# Calculated mean nearest-neighbour distances of crystals of two elements

The table below lists the mean nearest-neighbour distances of 10 crystals of two elements, calculated with TM in VASP. Mean atomic masses were obtained from the formulas, not from the calculations.

| crystal | structure | mean atomic mass (u) | mean nearest-neighbour distance (Å) |
|---|---|---|---|
| PbTe | zinc blende | 167.4 | 3.131 |
| MgTe | rock salt | 76.0 | 2.947 |
| Ag3Sn | Pmmn | 110.6 | 2.924 |
| AlSb | P4_2/mnm | 74.4 | 2.649 |
| IrSe2 | rutile | 116.7 | 2.448 |
| SiGe3 | P3m1 | 61.5 | 2.401 |
| IrS2 | rutile | 85.4 | 2.321 |
| IrO2 | rutile | 74.7 | 1.969 |
| AlN | P4_2/mnm | 20.5 | 1.863 |
| Al2O3 | R-3c | 20.4 | 1.860 |

- Crystals with a larger mean nearest-neighbour distance mostly have a higher mean atomic mass as well.
- One case against the tendency: MgTe, with a larger mean nearest-neighbour distance than IrSe2 (2.947 Å against 2.448 Å), has a mean atomic mass of 76.0 u, which is lower than the 116.7 u of IrSe2.
- Down one group of the periodic table, with all else unchanged, the mean nearest-neighbour distance increases at every step: IrO2 1.969 Å, IrS2 2.321 Å, IrSe2 2.448 Å.
- Of all entries, PbTe has the largest mean nearest-neighbour distance (3.131 Å) and Al2O3 the smallest (1.860 Å).